Table of mean nearest-neighbour distance, ionisation energy and surface energy for films that contain zirconium

Listed below are 7 films that contain zirconium together with their mean nearest-neighbour distance, ionisation energy and surface energy, as obtained from calculations with PBE in CP2K.

| crystal | crystal structure | film | mean nearest-neighbour distance (Å) | ionisation energy (eV) | surface energy (J/m²) |
|---|---|---|---|---|---|
| ZrSiO4(100) | I-4m2 | 3.7 Å | 1.77 | 7.43 | 0.6 |
| ZrGeO4(001) | I4_1/a | 7.9 Å | 1.86 | 7.48 | 0.9 |
| ZrHfTi2O8(100) | Imm2 | 10.1 Å | 1.92 | 7.18 | 0.9 |
| ZrTiO4(010) | P2/c | 11.0 Å | 1.92 | 5.84 | 1.4 |
| ZrHfO4(001) | P2_1/c | 10.7 Å | 2.01 | 6.49 | 1.3 |
| ZrO2(001) | P4_2/mnm | 8.2 Å | 2.02 | 5.16 | 1.8 |
| ZrSe2(100) | Pca2_1 | 10.0 Å | 2.60 | 4.16 | 0.7 |

As a rule, though not without exceptions, a higher ionisation energy is accompanied by a smaller mean nearest-neighbour distance. Against this tendency, ZrGeO4(001) has a higher ionisation energy than ZrSiO4(100) (7.48 eV and 7.43 eV) but a larger mean nearest-neighbour distance (1.86 Å and 1.77 Å).